Poisson's ratio, Debye temperature, mean nearest-neighbour distance and Young's modulus across crystals of space group Amm2

Here we have 6 crystals of space group Amm2, and for each one the Poisson's ratio, Debye temperature, mean nearest-neighbour distance and Young's modulus were calculated with LDA, using CP2K.

```
crystal       Poisson's ratio  elastic Debye temperature (K)  mean nearest-neighbour distance (Å)  Young's modulus (GPa)
Ca2CdSb                 0.239                         265.39                               3.0522                   69.0
GaIn3BiAs3              0.313                         209.43                               2.6068                   59.9
AlGaIn2Sb3As            0.278                         243.42                               2.5982                   71.1
Si5GeSn2                0.229                         411.07                               2.3968                  126.0
Al4AsP3                 0.264                         499.68                               2.3609                  120.3
Si5Ge3                  0.269                         424.78                               2.3523                  111.6
```

If you run down the column, Ca2CdSb has the largest mean nearest-neighbour distance at 3.0522 Å, and Si5Ge3 has the smallest at 2.3523 Å. On the whole, the higher the Debye temperature, the smaller the mean nearest-neighbour distance, as a rule rather than without fail. Compare Ca2CdSb with GaIn3BiAs3. The Debye temperature is higher for Ca2CdSb (265.39 K against 209.43 K), but the mean nearest-neighbour distance of Ca2CdSb is larger (3.0522 Å against 2.6068 Å).